## Computed formation energy and shear modulus for crystals that contain yttrium

Using PET-OMat-S in UPET, we computed the formation energy and shear modulus of 11 crystals that contain yttrium. The table summarizes what came out.

```
crystal,formation energy (eV/atom),shear modulus (GPa)
YGaInAs3 (C2/m),-0.39,20.96
YCd2Si2 (P-3m1),-0.18,29.78
Y3AlIn2N6 (P31m),-0.96,45.03
YAl3 (Cu3Au type),-0.41,55.31
YRu3Sn2 (P6/mmm),-0.11,58.27
YHfCo11 (Imm2),-0.12,63.14
YScIn2N4 (Fmmm),-0.77,90.89
YInN2 (P4/mmm),-0.74,97.90
YSc2InN4 (I-4m2),-1.31,112.40
Y2Sc3AlN6 (Pmmm),-1.62,122.48
YScN2 (C2/m),-1.82,126.27
```

Sorting by shear modulus and by formation energy gives broadly opposite orders, since crystals with a higher shear modulus tend to have a lower formation energy. A counterexample: YRu3Sn2 (shear modulus 58.27 GPa, formation energy −0.11 eV/atom) and YGaInAs3 (shear modulus 20.96 GPa, formation energy −0.39 eV/atom). The shear modulus of YRu3Sn2 is higher, yet its formation energy is higher.

The highest formation energy in the table belongs to YRu3Sn2, and the lowest formation energy belongs to YScN2. The mean formation energy is −1.38 eV/atom among the 4 crystals that contain scandium and −0.42 eV/atom among those that do not.

Keep in mind that these calculations say nothing about whether every crystal listed can actually be made. Some are known only on paper.